This table reports calculated maximum atomic spin moment and maximum gap near the Fermi level for 9 point defects in crystals that contain oxygen. The calculations used LDA+U in SIESTA. Structural relaxation preceded the calculations and was carried out with r2SCAN.

```
crystal  crystal structure                                     defect  max. spin moment of an atom (μB)  max. gap near the Fermi level (eV)
Ba2CoO4               Pnma  O vacancy (5-fold site), cell of 27 atoms                               3.0                                 0.4
PbTiO3                P4mm                                   16.7% Ga                               0.5                                 1.3
MgWO4                 P2/c                 Cu-doped, cell of 24 atoms                               0.7                                 1.3
YNbO4                 P2/c                 Ti-doped, cell of 24 atoms                               0.9                                 1.6
BiVO4             I4_1/amd                                    12.5% W                               0.9                                 1.9
MgMnO2                C2/m                 Fe-doped, cell of 32 atoms                               4.6                                 1.9
HfTiO4              Pmc2_1               Hf vacancy, cell of 23 atoms                               0.7                                 2.4
LiNbO3                 R-3                 Ni-doped, cell of 40 atoms                               1.5                                 3.0
YVO4              I4_1/amd                 Sn-doped, cell of 36 atoms                               0.1                                 3.1
```

No clear relation between maximum atomic spin moment and maximum gap near the Fermi level is apparent in this table. Fe-doped MgMnO2 has the largest maximum atomic spin moment in the table (4.6 μB), and Sn-doped YVO4 the smallest maximum atomic spin moment (0.1 μB).